Here we have 14 molybdenum-doped crystals. For each one the table gives the distance to the site's neighbours, change in volume per atom and substitution energy. These are calculated values, from PET-OMAD-S runs in UPET.

```
crystal,crystal structure,defect,mean distance to neighbours (Å),change in volume (%),substitution energy (eV)
ZrTi2N3,P-3m1,"Mo-doped, cell of 24 atoms",2.220,-1.677,3.02
HfAl3,I4/mmm,"Mo-doped, cell of 32 atoms",2.821,-1.592,1.13
ZrFePdSi2,I-4m2,"Mo-doped, cell of 25 atoms",3.003,-1.586,2.88
ZrTi3N4,Pm-3m,"Mo-doped, cell of 32 atoms",2.124,-1.510,2.88
ZrTa4C5,R-3m,"Mo-doped, cell of 40 atoms",2.260,-1.000,2.48
TiTaAl6,Cmmm,"Mo-doped, cell of 32 atoms",2.791,-0.893,0.08
TiNbSi2,Immm,"Mo-doped, cell of 32 atoms",2.748,-0.677,0.43
Ta2Si,I4/mcm,"Mo-doped, cell of 24 atoms",2.989,-0.624,0.35
Ta2C,CdI2 type,"Mo-doped, cell of 27 atoms",2.152,-0.559,0.68
TiTaCo6,P4/mmm,"Mo-doped, cell of 32 atoms",2.494,-0.483,0.66
Ta,bcc,"Mo-doped, cell of 32 atoms",2.763,-0.480,-0.39
HfTaNbC3,I4mm,"Mo-doped, cell of 30 atoms",2.249,-0.467,1.57
TiW2,CdI2 type,"Mo-doped, cell of 27 atoms",2.715,-0.142,-0.08
WSi2,I4/mmm,"Mo-doped, −3.6% biaxial strain in the (001) plane, cell of 27 atoms",2.571,-0.006,-0.53
```

In this set, Mo-doped ZrTi2N3 has the highest substitution energy: 3.02 eV. Mo-doped WSi2 lies at the other end, with −0.53 eV. The substitution energy and the change in volume per atom tend to move in opposite directions in this table. A crystal with a higher substitution energy will most often have a smaller change in volume per atom. A few may break the pattern. The trend does not hold for every pair. Compare Mo-doped HfTaNbC3 with Mo-doped TiTaAl6. The substitution energy of Mo-doped HfTaNbC3 is 1.57 eV, that of Mo-doped TiTaAl6 is 0.08 eV. But the change in volume per atom of Mo-doped HfTaNbC3 is larger, at −0.467 % against −0.893 %. Split the table in two. The 4 crystals that contain zirconium have a mean substitution energy of 2.81 eV. The others have a mean of 0.39 eV.